Defect formation energy, maximum gap near the Fermi level and maximum atomic spin moment for a set of aluminium vacancies

Calculations with r2SCAN in GPAW 26.7.0 provide the defect formation energy, maximum gap near the Fermi level and maximum atomic spin moment of the 9 aluminium vacancies shown in the table below.

| crystal | crystal structure | defect | defect formation energy (eV) | max. gap near the Fermi level (eV) | max. spin moment of an atom (μB) |
|---|---|---|---|---|---|
| Al2O3 | R-3c | Al vacancy, cell of 39 atoms | 12.77 | 6.3 | 0.4 |
| LuAl3O6 | R3 | Al vacancy (site 2 of 3), cell of 39 atoms | 12.35 | 5.4 | 0.3 |
| Al4GeO8 | C2/m | Al vacancy (4-fold site), cell of 25 atoms | 12.69 | 3.5 | 0.5 |
| ZnAl4CdO8 | F-43m | Al vacancy, cell of 27 atoms | 12.01 | 3.0 | 0.4 |
| Y3AlN4 | P-43m | Al vacancy, cell of 31 atoms | 6.95 | 1.8 | 0.1 |
| Al2AsP | R3m | Al vacancy (next to 1 As and 3 P), cell of 27 atoms | 5.23 | 1.3 | 0.3 |
| Al2CO | P-6m2 | Al vacancy (next to 3 C and 2 O), cell of 31 atoms | 5.96 | 1.1 | 0.1 |
| Al5AsP4 | Imm2 | Al vacancy (next to 1 As and 3 P), cell of 29 atoms | 5.23 | 0.9 | 0.3 |
| AlGaS3 | Cm | Al vacancy (4-fold site), cell of 29 atoms | 5.36 | 0.9 | 0.3 |

The maximum gap near the Fermi level and the defect formation energy rise together in most cases, though not in every pair of crystals. The Al vacancy in Al2AsP departs from this trend. Its maximum gap near the Fermi level is larger than that of the Al vacancy in AlGaS3 (1.3 eV against 0.9 eV), yet its defect formation energy is lower (5.23 eV against 5.36 eV). The mean defect formation energy is 11.16 eV among the 5 crystals that contain oxygen and 5.69 eV among those that do not.

The defects considered are neutral, and their energies refer to atoms exchanged with the pure elements.